Crystals of three elements: volume per atom and formation energy

The volume per atom and formation energy of 7 crystals of three elements were calculated with rev-vdW-DF2. The program was VASP. The results are in the table. The mean atomic mass needs no calculation of the crystal. The formula is enough.

```
crystal,structure,volume per atom (Å³),formation energy (eV/atom),mean atomic mass (u)
TiMo3Se8,Imm2,20.7,-0.7353,80.62
Ta2VN3,R32,10.1,-1.3335,75.81
HfWS4,C2/m,19.5,-1.1259,81.76
HfWTe4,P-6m2,27.5,-0.3227,145.46
W2Te3Se,Pm,24.9,-0.1654,138.24
CuSn3O4,Fmm2,17.4,-1.2034,60.46
Sb4Te3Se3,C2/m,30.3,-0.1802,110.68
```

The formation energy ranges from −1.3335 eV/atom for Ta2VN3 to −0.1654 eV/atom for W2Te3Se. The formation energy and the volume per atom mostly rise together. A crystal with a higher formation energy usually has a larger volume per atom. The trend has exceptions. One is W2Te3Se. Its formation energy is −0.1654 eV/atom, above the −0.3227 eV/atom of HfWTe4. But its volume per atom, 24.9 Å³, is smaller than the 27.5 Å³ of HfWTe4.